Calculated work function and density of states near the Fermi level for films with (110) faces

For this exercise we calculated the work function and density of states near the Fermi level of 8 films with (110) faces with PW91, using SIESTA, and collected the results in the table. Before the calculations, all structures were relaxed with a different method, PBEsol.

```
crystal,crystal structure,film,work function (eV),DOS within 0.2 eV of the Fermi level (states/eV per atom)
InFeCo2(110),Heusler,8.3 Å,4.36,0.91
MnRh(110),CsCl type,16.9 Å,4.26,0.89
ZrTiCo2(110),–,"8 Å, Zr at the surface",3.11,0.76
YCu(110),CsCl type,14.5 Å,2.65,0.74
MnRh2Ge(110),Heusler,4.3 Å,4.42,0.61
TiN(110),rock salt,5.9 Å,2.97,0.49
ZrHf2Ti2N5(110),I4/mmm,4.4 Å,1.98,0.49
ZrHfNbN3(110),I4mm,4.5 Å,2.29,0.48
```

- Crystals with a larger work function mostly have a higher density of states near the Fermi level as well, although this is a tendency rather than a strict rule.
- Compare MnRh2Ge(110) with MnRh(110). Although MnRh2Ge(110) has the larger work function of the two (4.42 eV against 4.26 eV), its density of states near the Fermi level of 0.61 states/eV per atom is lower than the 0.89 states/eV per atom of MnRh(110).
- No crystal in the table exceeds MnRh2Ge(110) in work function (4.42 eV), and none falls below ZrHf2Ti2N5(110) (1.98 eV).